## Minimum optical phonon frequency and bulk modulus of crystals that contain nitrogen

For 15 crystals that contain nitrogen, the minimum optical phonon frequency and bulk modulus were calculated with MACE-MPA-0+D3(BJ), using MACE 0.3.16. The results are gathered in the table below.

| crystal | min. optical phonon at Γ (cm⁻¹) | bulk modulus (GPa) |
|---|---|---|
| YSc2N3 (Immm) | 188.9 | 184.96 |
| Si3Ge3N8 (R3) | 167.7 | 224.27 |
| Sc2AlInN4 (P2/m) | 140.9 | 227.81 |
| Si5PbN8 (R-3m) | 133.8 | 246.57 |
| Sc3Al4GaN8 (Cm) | 110.9 | 163.95 |
| Cd2SiGeN4 (I-4) | 105.0 | 159.10 |
| ZrTi5N4O6 (Cm) | 101.0 | 163.07 |
| ZnGa6SiN8 (Pm) | 100.0 | 168.31 |
| YIn4N5 (Immm) | 91.2 | 171.37 |
| InBN2 (Pmn2_1) | 89.1 | 204.37 |
| LuAl2CNO (R-3m) | 67.6 | 189.00 |
| Ga4N3Cl3 (Cm) | 33.5 | 35.43 |
| La4Te3N2 (Pnnm) | 20.5 | 48.71 |
| La3Sc2N5 (C2/m) | -175.0 | 131.02 |
| B2PN (P-6m2) | -223.6 | 132.08 |

Among the crystals in the table, Si5PbN8 has the highest bulk modulus (246.57 GPa), and Ga4N3Cl3 has the lowest bulk modulus (35.43 GPa). There is a tendency in the table for the bulk modulus to be higher where the minimum optical phonon frequency is higher. The tendency is not without exceptions. Compare Sc3Al4GaN8 with InBN2: the minimum optical phonon frequency of Sc3Al4GaN8, 110.9 cm⁻¹, is higher than the 89.1 cm⁻¹ of InBN2, and yet the bulk modulus of Sc3Al4GaN8, 163.95 GPa, is lower than that of InBN2, 204.37 GPa. The phonon frequencies below follow the usual convention: imaginary frequencies are written as negative numbers. Any negative value therefore tells us that this form of the structure is not stable. Calculations of this kind do not tell us whether all of these crystals can actually be made, and some of them exist only on paper.